The work function and density of states near the Fermi level given here for 9 films that contain germanium are results of optB88-vdW calculations carried out with SIESTA 5.4.2. Structures relaxed beforehand with PBE were used.

```
crystal	crystal structure	film	work function (eV)	DOS within 0.2 eV of the Fermi level (states/eV per atom)
AlGeAsSe(110)	P4/mmm	5.5 Å	4.5	0.218
CoNiSiGe(001)	P2_1/m	5.9 Å	4.4	0.671
LaRhGe3(100)	I4mm	8.9 Å	4.0	0.509
Ni2SiGe(100)	Pmn2_1	6.8 Å	4.6	0.446
MoSiGe(001)	Cmcm	11.6 Å	4.2	0.566
RbRu2Ge2(010)	Fddd	5.3 Å	2.7	1.032
NiPdGe2(010)	Pmn2_1	11.2 Å	4.6	0.456
Ca2GeSn(010)	Amm2	9.4 Å	2.8	0.611
ZrSiGe(010)	Fdd2	11.4 Å	3.5	0.524
```

The highest density of states near the Fermi level in the table is found for RbRu2Ge2(010) (1.032 states/eV per atom), the lowest for AlGeAsSe(110) (0.218 states/eV per atom). Crystals with a larger work function tend to have a lower density of states near the Fermi level. This does not hold for CoNiSiGe(001) and ZrSiGe(010). The work function of CoNiSiGe(001) is larger, 4.4 eV against 3.5 eV, while its density of states near the Fermi level is higher, 0.671 states/eV per atom against 0.524 states/eV per atom.